# Crystals that contain cadmium: calculated mean nearest-neighbour distance and minimum direct gap

Using VASP 6.6.1, I obtained the mean nearest-neighbour distance and minimum direct gap of 13 crystals that contain cadmium at the optB88-vdW level. These calculated values are listed in the table.

```
crystal            mean nearest-neighbour distance (Å)  minimum direct gap (eV)
CdBr2 (R-3m)                                      2.81                     2.69
CdI2 (R-3m)                                       3.03                     2.00
Cd4TeSe3 (P-43m)                                  2.71                     0.30
CdPb2SeS2 (P-3m1)                                 2.91                     0.81
Ga2CdO4 (spinel)                                  2.05                     1.75
MgCdTe2 (I-42d)                                   2.81                     1.42
CdTiO3 (R3c)                                      1.96                     2.45
CdPbCl4 (P4/mmm)                                  2.89                     2.33
In2CdO4 (spinel)                                  2.21                     0.99
CdPbF4 (P4/mmm)                                   2.42                     3.60
MgCdTe2 (R3m)                                     2.82                     1.18
CdS (wurtzite)                                    2.56                     0.99
MgCdTe2 (P-4m2)                                   2.82                     1.33
```

I see no systematic connection between the mean nearest-neighbour distance and the minimum direct gap in these data.